# Elastic constant C11, elastic constant C33 and Poisson's ratio across crystals of space group P-3m1

Below are 10 crystals of space group P-3m1 with their elastic constant C11, elastic constant C33 and Poisson's ratio, each calculated with rev-vdW-DF2 using VASP 6.6.1.

```
crystal      C11 (GPa)  C33 (GPa)  Poisson's ratio
Mg3ZnI8          48.23      22.99            0.266
MgZn3I8          50.40      24.67            0.289
HC              545.55      28.21            0.177
BSbN2           359.60      28.50            0.278
Zr2SeS3         128.25      39.10            0.216
Zr2Se3S         116.43      39.96            0.213
TiSeS           127.09      44.99            0.206
Mg2Al2Te2S3      87.35      53.35            0.254
Al2CdSnO6       257.57      63.02            0.284
FeH2O2          117.44      75.13            0.272
```

MgZn3I8 has the highest Poisson's ratio in the table (0.289), and HC has the lowest (0.177). Across these entries, elastic constant C11 and Poisson's ratio vary without a clear connection. The Poisson's ratio of Zr2Se3S is 0.213, that of FeH2O2 0.272, although their elastic constant C11 is nearly the same (116.43 GPa against 117.44 GPa).